**Calculated mean nearest-neighbour distance and lattice parameter b of crystals of space group Cm**

The table lists the mean nearest-neighbour distance and lattice parameter b of 7 crystals of space group Cm. The values were calculated with LDA+U in SIESTA 5.4.2.

| crystal | mean nearest-neighbour distance (Å) | b (Å) |
|---|---|---|
| Ta3BiN4O4 | 1.9566 | 3.859 |
| Ta3SbN4O4 | 1.9358 | 3.852 |
| Ta3NbN4O4 | 1.9327 | 3.832 |
| Ta3VN4O4 | 1.8818 | 3.815 |
| MgVSbO6 | 1.8511 | 3.695 |
| MgTaVO6 | 1.8160 | 3.624 |
| MgNbVO6 | 1.8157 | 3.613 |

Of the crystals in the table, Ta3BiN4O4 has the largest mean nearest-neighbour distance, at 1.9566 Å. MgNbVO6 has the smallest, at 1.8157 Å. If the crystals are ranked by mean nearest-neighbour distance, the ranking by lattice parameter b is identical. This holds without exception.